## Calculated density of states near the Fermi level, mean nearest-neighbour distance and density for crystals of space group P-6m2 that contain silver

For 9 crystals of space group P-6m2 that contain silver the table gives density of states near the Fermi level, mean nearest-neighbour distance and density. The numbers were calculated with PBEsol, run in VASP. The formula alone gives the mean atomic mass. It does not depend on the calculations.

| crystal | mean atomic mass (u) | DOS within 0.2 eV of the Fermi level (states/eV per atom) | mean nearest-neighbour distance (Å) | density (g/cm³) |
|---|---|---|---|---|
| In6AgHg | 124.67 | 0.4 | 3.191 | 8.62 |
| InAg4Bi | 125.88 | 0.3 | 2.814 | 10.37 |
| Al4Ag | 43.16 | 0.4 | 2.807 | 4.39 |
| Zn3Ga2Ag3 | 82.40 | 0.2 | 2.783 | 8.77 |
| In2CuAg | 100.26 | 0.3 | 2.782 | 8.93 |
| Li3Ga2Ag3 | 60.48 | 0.3 | 2.765 | 6.49 |
| Ni3Ag3Sn2 | 92.14 | 0.6 | 2.706 | 10.01 |
| InNi2Ag3 | 92.64 | 0.6 | 2.674 | 10.04 |
| Ag6AsN | 92.02 | 0.4 | 2.460 | 9.28 |

Crystals with a higher density tend to have a higher mean atomic mass as well, though not in every case. Compare Ni3Ag3Sn2 and In6AgHg. The density of Ni3Ag3Sn2 is higher (10.01 g/cm³ against 8.62 g/cm³), but its mean atomic mass is lower (92.14 u against 124.67 u). In6AgHg is less dense than Ni3Ag3Sn2 despite its heavier atoms because they take up more room, 24.01 Å³ per atom against 15.29 Å³. Density is mean atomic mass divided by volume per atom, so the larger volume explains it.